The table collects PBEsol results from the unnamed code for the minimum optical phonon frequency, maximum zone-centre phonon frequency without LO shift and band gap of 10 crystals of space group C2/m that contain oxygen. The mean atomic mass follows from the formula alone and is not a result of the calculations.

```
crystal	min. optical phonon at Γ (cm⁻¹)	max. phonon at Γ, no LO shift (cm⁻¹)	band gap (eV)	mean atomic mass (u)
Sc2Si2O7	136.4	1129	4.427	23.5
Ba2Sn3O8	92.7	594	2.229	58.4
GaIn2Cu3O6	56.3	673	0.463	48.8
Rb2CuAuO2	37.5	606	1.145	77.2
Mg2Nb2O7	35.2	909	3.405	31.5
CrPb2O5	31.9	891	1.598	68.3
BaMg2Hg3O6	30.2	668	2.056	73.6
MoPb2O5	27.2	898	2.680	73.8
WPb2O5	24.7	929	2.873	84.8
LiGaCo2O4	-88.9	543	0.000	32.3
```

A larger band gap largely goes together with a higher maximum zone-centre phonon frequency without LO shift, though not for every pair of crystals. Compared with GaIn2Cu3O6, Ba2Sn3O8 has a larger band gap (2.229 eV against 0.463 eV) but a lower maximum zone-centre phonon frequency without LO shift (594 cm⁻¹ against 673 cm⁻¹), contrary to the trend. The highest maximum zone-centre phonon frequency without LO shift belongs to Sc2Si2O7, with 1129 cm⁻¹. At the other end, the maximum zone-centre phonon frequency without LO shift of LiGaCo2O4 is lowest, with 543 cm⁻¹. Band gaps calculated with PBEsol are usually smaller than measured ones. In the phonon table, we report imaginary frequencies as negative values. Any such value means that the structure is unstable in the given form.